## Calculated bulk modulus and isotopically pure lattice thermal conductivity at 300 K for crystals that contain magnesium

Using Quantum ESPRESSO 7.5 at the PBEsol level, we calculated the bulk modulus and isotopically pure lattice thermal conductivity at 300 K of 11 crystals that contain magnesium. The values are listed below.

<table>
<tr><th>crystal</th><th>structure</th><th>bulk modulus (GPa)</th><th>lattice thermal conductivity at 300 K, single isotopes (W/(m K))</th></tr>
<tr><td>K2MgF4</td><td>I4/mmm</td><td>50.68</td><td>3.15</td></tr>
<tr><td>MgSe</td><td>NiAs type</td><td>64.66</td><td>5.18</td></tr>
<tr><td>MgCdTe2</td><td>P-4m2</td><td>38.80</td><td>5.06</td></tr>
<tr><td>MgZnAl4O8</td><td>F-43m</td><td>196.57</td><td>26.32</td></tr>
<tr><td>Ba2MgWO6</td><td>Fm-3m</td><td>135.28</td><td>6.37</td></tr>
<tr><td>KMgAs</td><td>P4/nmm</td><td>29.14</td><td>4.07</td></tr>
<tr><td>NaMgAs</td><td>P4/nmm</td><td>34.94</td><td>2.36</td></tr>
<tr><td>Mg2Si</td><td>antifluorite</td><td>56.08</td><td>11.11</td></tr>
<tr><td>MgZnO2</td><td>R3m</td><td>132.92</td><td>44.30</td></tr>
<tr><td>MgAl2C2</td><td>P-3m1</td><td>138.32</td><td>19.15</td></tr>
<tr><td>MgO</td><td>wurtzite</td><td>112.28</td><td>105.52</td></tr>
</table>

As the isotopically pure lattice thermal conductivity at 300 K becomes higher, the bulk modulus mostly becomes higher too, with some exceptions. MgO and MgAl2C2 go against this tendency. The isotopically pure lattice thermal conductivity at 300 K is higher for MgO (105.52 W/(m K)) than for MgAl2C2 (19.15 W/(m K)), whereas the bulk modulus of MgO, 112.28 GPa, is lower than that of MgAl2C2, 138.32 GPa. The bulk modulus ranges from 29.14 GPa for KMgAs to 196.57 GPa for MgZnAl4O8.